**Calculated outward shift of the neighbours and maximum gap near the Fermi level of point defects in crystals that contain selenium**

Using CP2K, the outward shift of the neighbours and maximum gap near the Fermi level of 6 point defects in crystals that contain selenium were calculated with PBE+D4. The results are set out in the table below.

```
crystal	crystal structure	defect	mean outward shift of neighbours (Å)	max. gap near the Fermi level (eV)
LiSbSe2	R-3m	Se vacancy, cell of 27 atoms	-0.031	0.66
Bi3SbSe6	–	Bi-on-Se antisite (site 6 of 6), sheet, cell of 20 atoms	-0.032	0.56
Cd3Hg2Te3Se2	R3m	Se vacancy (next to 1 Cd and 3 Hg), cell of 29 atoms	-0.068	0.35
ZnCd2Te2Se	P3m1	Zn vacancy, cell of 23 atoms	-0.198	0.55
Cd4Te2SeS	R3m	Se vacancy, cell of 31 atoms	-0.200	0.38
Cd8Te6SeS	Pmm2	Te vacancy (site 3 of 3), cell of 31 atoms	-0.273	1.21
```

Of all the crystals listed, the Te vacancy in Cd8Te6SeS has the largest maximum gap near the Fermi level (1.21 eV) and the Se vacancy in Cd3Hg2Te3Se2 the smallest (0.35 eV). Ordering the crystals by maximum gap near the Fermi level does not bring any evident order to their outward shift of the neighbours.